Each of the 17 crystals that contain zinc in the table was calculated with rigid-ion Morse in LAMMPS, and the columns give the resulting shear modulus, transverse speed of sound and volume per atom. The results say nothing about whether all of these crystals can be made, and some of them exist only on paper.

| crystal | structure | shear modulus (GPa) | transverse speed of sound (km/s) | volume per atom (Å³) |
|---|---|---|---|---|
| Mg3ZnO4 | Pm-3m | 103.48 | 4.82 | 9.41 |
| CaTi2ZnO6 | P4/mmm | 100.33 | 4.79 | 11.28 |
| Mg3Zn2O5 | C2/m | 105.35 | 4.57 | 9.34 |
| MgZnAl4O8 | F-43m | 83.64 | 4.50 | 9.36 |
| MgZnO2 | P4/nmm | 106.51 | 4.43 | 9.29 |
| MgZn2SiO5 | P4/nmm | 74.48 | 4.01 | 10.49 |
| ZnSiO3 | Amm2 | 55.49 | 3.87 | 12.66 |
| ZnCr4CoO8 | F-43m | 76.66 | 3.84 | 10.48 |
| CaZnFe4O8 | R3m | 63.04 | 3.56 | 10.90 |
| Nd2TiZnO6 | P4/mmm | 84.65 | 3.55 | 12.32 |
| MgZnSiO4 | C2/m | 49.52 | 3.49 | 10.58 |
| Zn4SiSnO8 | F-43m | 51.71 | 2.92 | 10.47 |
| MgZnGeO4 | I2_12_12_1 | 35.28 | 2.83 | 12.20 |
| Mg2Zn3O5 | R3m | 34.53 | 2.75 | 11.83 |
| MgZn5O6 | Cm | 37.52 | 2.66 | 11.70 |
| CaZn5O6 | P31m | 31.06 | 2.46 | 12.52 |
| MnZn2O3 | Imm2 | 30.44 | 2.41 | 12.35 |

The highest transverse speed of sound in the table belongs to Mg3ZnO4 (4.82 km/s), the lowest to MnZn2O3 (2.41 km/s). In this table, shear modulus and transverse speed of sound tend to rise together. Against this tendency, MgZnO2 combines a higher shear modulus than CaTi2ZnO6 (106.51 GPa against 100.33 GPa) with a transverse speed of sound that is lower (4.43 km/s against 4.79 km/s).